## Results: density of states near the Fermi level and Fermi velocity of crystals with the Heusler structure

Calculated values of density of states near the Fermi level and Fermi velocity are given for 9 crystals with the Heusler structure. All calculations were carried out in GPAW 26.7.0 at the r2SCAN level. All structures were relaxed beforehand with PBE, and these geometries were kept for the present calculations.

<table>
<tr><th>crystal</th><th>DOS within 0.2 eV of the Fermi level (states/eV per atom)</th><th>mean Fermi velocity (×10⁵ m/s)</th></tr>
<tr><td>MnGaCo2</td><td>0.71</td><td>2.425</td></tr>
<tr><td>LaMgHg2</td><td>0.44</td><td>7.692</td></tr>
<tr><td>AgAuHg2</td><td>0.31</td><td>11.711</td></tr>
<tr><td>ScInPd2</td><td>0.48</td><td>6.829</td></tr>
<tr><td>Al2CoIr</td><td>0.37</td><td>3.449</td></tr>
<tr><td>MgNi2Sn</td><td>0.50</td><td>6.516</td></tr>
<tr><td>NbMn2Al</td><td>0.56</td><td>2.983</td></tr>
<tr><td>Mg2ZnPd</td><td>0.29</td><td>11.645</td></tr>
<tr><td>MgInNi2</td><td>0.61</td><td>5.687</td></tr>
</table>

In general, the density of states near the Fermi level is lower where the Fermi velocity is higher. Compare ScInPd2 and Al2CoIr: the Fermi velocity is higher for ScInPd2 (6.829 ×10⁵ m/s against 3.449 ×10⁵ m/s), whereas the density of states near the Fermi level of ScInPd2 is higher (0.48 states/eV per atom against 0.37 states/eV per atom). This does not follow the tendency. Of the crystals listed, MnGaCo2 has the highest density of states near the Fermi level, 0.71 states/eV per atom, and Mg2ZnPd has the lowest density of states near the Fermi level, 0.29 states/eV per atom.